### Ionisation energy, band gap and mean nearest-neighbour distance of films that contain arsenic

Here we look at 14 films that contain arsenic. Their ionisation energy, band gap and mean nearest-neighbour distance, given in the table, come from calculations with PBEsol carried out in VASP 6.6.1.

| crystal | crystal structure | film | ionisation energy (eV) | band gap (eV) | mean nearest-neighbour distance (Å) |
|---|---|---|---|---|---|
| Ga3As2N(100) | Imm2 | 7.5 Å | 5.251 | 1.29 | 2.085 |
| Ga3AsP2(110) | Cmc2_1 | 11.4 Å | 5.225 | 1.26 | 2.344 |
| AlIn2Sb2As(010) | Imm2 | 13.3 Å | 4.588 | 0.47 | 2.626 |
| Al2In3As3P2(11-20) | R3m | 6.2 Å | 5.264 | 0.47 | 2.456 |
| Ga2In3SbAs4(100) | Imm2 | 8.5 Å | 4.739 | 0.72 | 2.542 |
| Al2GaIn3As3P3(010) | Cm | 18.4 Å | 5.196 | 1.00 | 2.421 |
| B2SbAs(11-20) | R3m | 3.5 Å | 5.141 | 0.98 | 2.034 |
| AlIn5As6(010) | Cm | 19.1 Å | 4.921 | 0.53 | 2.560 |
| Ga2In2SbAsP2(11-20) | – | 8 Å, Sb at the surface | 5.030 | 1.25 | 2.443 |
| Al4InAs3P2(11-20) | R3m | 6.0 Å | 5.396 | 0.34 | 2.410 |
| PbSbAsO6(11-20) | P312 | 7.7 Å | 7.233 | 2.50 | 1.900 |
| GaAs(110) | zinc blende | 6.0 Å | 5.009 | 0.16 | 2.444 |
| AlGa3AsP3(11-20) | R3m | 7.8 Å | 5.355 | 1.09 | 2.345 |
| AlAs(001) | Pa-3 | 10.4 Å | 5.374 | 1.18 | 2.415 |

The band gap and the mean nearest-neighbour distance tend to move in opposite directions: where the band gap is larger, the mean nearest-neighbour distance is usually smaller. A case that runs against it is Ga2In3SbAs4(100), whose band gap of 0.72 eV exceeds the 0.34 eV of Al4InAs3P2(11-20), while its mean nearest-neighbour distance of 2.542 Å is larger than the value for Al4InAs3P2(11-20), 2.410 Å. Of all the crystals in the table, PbSbAsO6(11-20) has the largest band gap, 2.50 eV, and GaAs(110) the smallest, 0.16 eV. Among the crystals, 7 contain indium. Their mean band gap is 0.68 eV, against 1.21 eV for the others.